Calculated mean nearest-neighbour distance and entropy at 298 K for crystals that contain antimony

Here you find calculated mean nearest-neighbour distance and entropy at 298 K for 19 crystals that contain antimony. The method is PBEsol, and the program is VASP.

| crystal | structure | mean nearest-neighbour distance (Å) | entropy at 298 K (J/(K·mol of atoms)) |
|---|---|---|---|
| La4Sb3P | Pm-3m | 3.17 | 41.63 |
| SnSb | rock salt | 3.04 | 47.98 |
| K2Mg2SbP | Imma | 2.95 | 35.77 |
| CaAuSb | half-Heusler | 2.90 | 41.65 |
| Mg3Sb2 | P-3m1 | 2.88 | 37.11 |
| AlIn3Sb4 | P-4m2 | 2.77 | 41.60 |
| AlIn2Sb2As | I-4m2 | 2.67 | 39.08 |
| Al3GaSb4 | Pm | 2.66 | 34.57 |
| In4SbAs2P | R3m | 2.63 | 38.76 |
| In2SbP | P3m1 | 2.62 | 38.83 |
| Nb2FeRuSb2 | P-4m2 | 2.58 | 29.19 |
| Ga2InSbAs2 | I-4m2 | 2.54 | 37.27 |
| Al3Sb2P | P3m1 | 2.52 | 29.78 |
| Al4SbAs2P | R3m | 2.45 | 27.39 |
| Al2SbP | R3m | 2.45 | 27.32 |
| AlGaSbP | P3m1 | 2.44 | 30.34 |
| Al3SbP2 | P3m1 | 2.41 | 25.67 |
| GaBSb2 | P-4m2 | 2.40 | 30.25 |
| Ga3SbP2 | P3m1 | 2.40 | 30.94 |

Of all crystals in the table, SnSb has the highest entropy at 298 K (47.98 J/(K·mol of atoms)). Al3SbP2 has the lowest entropy at 298 K (25.67 J/(K·mol of atoms)). As a rule, a larger mean nearest-neighbour distance comes with a higher entropy at 298 K. There may be exceptions. The trend is not strict. For K2Mg2SbP the mean nearest-neighbour distance is 2.95 Å, for AlIn2Sb2As it is 2.67 Å. So K2Mg2SbP has the larger mean nearest-neighbour distance. But the entropy at 298 K of K2Mg2SbP (35.77 J/(K·mol of atoms)) is lower than that of AlIn2Sb2As (39.08 J/(K·mol of atoms)). Of the crystals listed, 5 contain indium. Their entropy at 298 K averages 39.11 J/(K·mol of atoms), against 33.54 J/(K·mol of atoms) for the others.